**Band gap, mean nearest-neighbour distance and density across crystals of three elements**

This table gives band gap, mean nearest-neighbour distance and density for 15 crystals of three elements. Calculations done in SIESTA 5.4.2 at the revPBE+D3 level. The mean atomic mass column comes from the formula, not from the calculations.

```
crystal          structure  band gap (eV)  mean nearest-neighbour distance (Å)  density (g/cm³)  mean atomic mass (u)
Li2CO3              P6_3/m           5.04                                 1.54             2.27                 12.31
CsSbF6                 R-3           4.39                                 2.11             3.99                 46.08
Al3GaO6                 Cm           3.65                                 1.83             4.20                 24.67
CsCdF3    cubic perovskite           3.40                                 2.49             5.15                 60.46
MgHgI4              P2_1/m           1.89                                 2.79             5.04                122.08
SrSnO3                Imma           1.44                                 2.18             6.05                 50.87
Ga4AsP3              P-43m           1.37                                 2.40             4.31                 55.84
ZnSnO2              P4/nmm           1.31                                 2.11             6.10                 54.02
Ga7As2P5               R3m           1.23                                 2.40             4.34                 56.63
CdSnO2              P4/nmm           1.19                                 2.26             6.74                 65.78
Ga4SbP3              P-43m           0.51                                 2.44             4.48                 61.70
ZnCdO2               P-4m2           0.21                                 2.07             5.96                 52.45
In3Sb2P               Imm2           0.00                                 2.68             5.29                103.16
GaIn3Sb4             P-43m           0.00                                 2.77             5.44                112.65
Cd2PCl                 R3m           0.00                                 2.55             4.32                 72.81
```

Trend: larger band gap, lower mean atomic mass. It holds for most rows, not all. Not all pairs follow. For MgHgI4, band gap is 1.89 eV and mean atomic mass is 122.08 u. For ZnCdO2, band gap is 0.21 eV and mean atomic mass is 52.45 u. So the larger band gap comes with the higher mean atomic mass here. Of these crystals, 5 contain phosphorus. Their band gaps average 0.62 eV, against 2.25 eV for the others. Expect the revPBE+D3 band gaps to be smaller than measured ones, as they usually are.